### Crystals with the rock-salt structure: elastic constant C11, longitudinal speed of sound and lattice parameter a

The table below lists 14 crystals with the rock-salt structure with their elastic constant C11, longitudinal speed of sound and lattice parameter a, all calculated with PET-OMat-S in UPET.

| crystal | C11 (GPa) | longitudinal speed of sound (km/s) | a (Å) |
|---|---|---|---|
| ScP | 207.30 | 7.1 | 5.32 |
| CeS | 205.93 | 4.5 | 5.69 |
| SnS | 129.47 | 4.1 | 5.85 |
| RbF | 49.81 | 3.4 | 5.74 |
| KH | 28.06 | 4.4 | 5.70 |
| ZrAs | 278.09 | 5.2 | 5.47 |
| TiN | 531.12 | 9.5 | 4.25 |
| LaN | 201.28 | 5.5 | 5.31 |
| SnP | 148.66 | 4.6 | 5.60 |
| ZnTe | 103.54 | 3.7 | 5.78 |
| GeS | 160.13 | 5.1 | 5.44 |
| AlP | 198.14 | 7.5 | 5.06 |
| MgO | 271.92 | 9.4 | 4.26 |
| PbO | 155.73 | 3.7 | 5.26 |

TiN has the highest longitudinal speed of sound of the table, 9.5 km/s. At the other end is RbF, with 3.4 km/s. Crystals with a higher elastic constant C11 mostly have a higher longitudinal speed of sound as well, although this is a tendency rather than a strict rule. An exception appears with ZrAs and AlP. The longitudinal speed of sound of ZrAs is lower (5.2 km/s, against 7.5 km/s for AlP), even though ZrAs has the higher elastic constant C11 (278.09 GPa, against 198.14 GPa). ScP and CeS have nearly the same elastic constant C11 (207.30 GPa and 205.93 GPa), yet their values of longitudinal speed of sound differ clearly: 7.1 km/s against 4.5 km/s.